## Summary of distance to the site's neighbours and substitution energy in manganese-doped crystals

Using the unnamed code with r2SCAN, we computed the distance to the site's neighbours and substitution energy of 7 manganese-doped crystals. The table summarizes the results.

```
crystal     crystal structure                      defect  mean distance to neighbours (Å)  substitution energy (eV)
NiCu2                fluorite  Mn-doped, cell of 24 atoms                           2.4632                    −0.060
Ti8C5                    R-3m  Mn-doped, cell of 26 atoms                           2.0645                     1.186
PdSe2                    Pa-3  Mn-doped, cell of 24 atoms                           2.4147                     0.150
FeNi3              Cu3Au type  Mn-doped, cell of 32 atoms                           2.5259                     0.182
AlRu                CsCl type  Mn-doped, cell of 32 atoms                           2.5655                     0.934
Cu2ZnSnSe4              I-42m  Mn-doped, cell of 32 atoms                           2.5217                    −0.561
In2Si2O7                 C2/m  Mn-doped, cell of 33 atoms                           2.0571                     0.060
```

In this table, substitution energy and distance to the site's neighbours show no clear relation. In this set, the substitution energy is highest for Mn-doped Ti8C5 (1.186 eV) and lowest for Mn-doped Cu2ZnSnSe4 (−0.561 eV).